# Point defects in crystals that contain selenium, with distance to the site's neighbours and maximum gap near the Fermi level

The table lists distance to the site's neighbours and maximum gap near the Fermi level for 8 point defects in crystals that contain selenium. All values were calculated with LAK in VASP 6.6.1.

| crystal | crystal structure | defect | mean distance to neighbours (Å) | max. gap near the Fermi level (eV) |
|---|---|---|---|---|
| Bi2Sb2Te4SeS | – | Pb-doped, sheet, cell of 20 atoms | 3.254 | 1.03 |
| ZrPtSe2S2 | – | 25% I, sheet | 3.221 | 0.33 |
| PbSe | rock salt | 12.5% Bi | 3.094 | 0.79 |
| Pb6SeS5 | C2/m | 16.7% Bi | 2.984 | 1.21 |
| Cd4Se3S | P-43m | Br-doped, cell of 32 atoms | 2.969 | 1.28 |
| ZnCd2SeS2 | Imm2 | 25% In | 2.645 | 1.24 |
| Li4PbSe2I2 | P4/mmm | 25% S | 2.621 | 1.04 |
| WSeS | – | 25% As, sheet | 2.566 | 1.50 |

Where the maximum gap near the Fermi level is larger, the distance to the site's neighbours is usually smaller. The trend is not followed by Br-doped Cd4Se3S and Li4PbSe2I2 with 25% S. The maximum gap near the Fermi level of Br-doped Cd4Se3S is larger (1.28 eV, against 1.04 eV for Li4PbSe2I2 with 25% S), while the distance to the site's neighbours of Br-doped Cd4Se3S, at 2.969 Å, is larger than the 2.621 Å of Li4PbSe2I2 with 25% S. At 3.254 Å, the distance to the site's neighbours of Pb-doped Bi2Sb2Te4SeS is the largest in the table. The smallest is that of WSeS with 25% As, at 2.566 Å.